For 10 crystals that contain iron, the formation energy, density of states near the Fermi level and volume per atom were calculated with r2SCAN+rVV10, using VASP, and the results are collected in the following table.

| crystal | structure | formation energy (eV/atom) | DOS within 0.2 eV of the Fermi level (states/eV per atom) | volume per atom (Å³) |
|---|---|---|---|---|
| MnFe3 | Cu3Au type | 0.1277 | 0.619 | 12.650 |
| Nb3V3Fe2 | R3m | 0.0755 | 0.794 | 13.972 |
| FeCoNi2 | Heusler | 0.0706 | 0.827 | 11.137 |
| FeNi | CsCl type | 0.0390 | 1.272 | 11.334 |
| V2FeW | Heusler | 0.0241 | 0.400 | 12.957 |
| FePd | CsCl type | -0.0114 | 1.088 | 13.912 |
| V2FeMo | Heusler | -0.0478 | 0.391 | 12.807 |
| FePd2Pt | Pmmm | -0.1469 | 0.744 | 14.385 |
| FePd3 | Cu3Au type | -0.1565 | 0.597 | 14.259 |
| FeS | rock salt | -0.3462 | 1.101 | 15.432 |

For the crystals listed here, the density of states near the Fermi level cannot be predicted from the formation energy in any clear way.